The following effective hole mass and mean nearest-neighbour distance values were obtained from unnamed-code calculations with HSE06. The set comprised 13 crystals of four elements.

```
crystal     structure  hole mass (mₑ)  mean nearest-neighbour distance (Å)
AlGaIn2Sb4        R3m           0.084                                2.708
GaB2SbAs2        P3m1           0.194                                2.146
In2Cu2Te3S         C2           0.247                                2.489
ZnCd2HgSe4         Cm           0.273                                2.568
InCuSeS          Pmm2           0.366                                2.410
LiGa2AgSe4        I-4           0.477                                2.468
YBiSeO2          Cmcm           0.563                                2.458
Y2Sc2InN5        C2/m           0.574                                2.273
Li2GaInS4         I-4           0.685                                2.348
HfZnCu2Se4        I-4           0.717                                2.470
Ca3MgC4N8        R-3m           0.897                                1.510
Li3AlGa2O6      P-31m           1.160                                1.994
Ca2ScBiO6         R-3           1.211                                2.125
```

The largest effective hole mass in the table belonged to Ca2ScBiO6, at 1.211 mₑ, and the smallest to AlGaIn2Sb4, at 0.084 mₑ. A larger effective hole mass mostly went together with a smaller mean nearest-neighbour distance. HfZnCu2Se4 and GaB2SbAs2 went against this trend. HfZnCu2Se4 had the larger effective hole mass of the two (0.717 mₑ against 0.194 mₑ), yet its mean nearest-neighbour distance was larger: 2.470 Å against 2.146 Å. A mean effective hole mass of 0.978 mₑ was found for the 3 crystals that contain oxygen, compared with 0.451 mₑ for the remainder.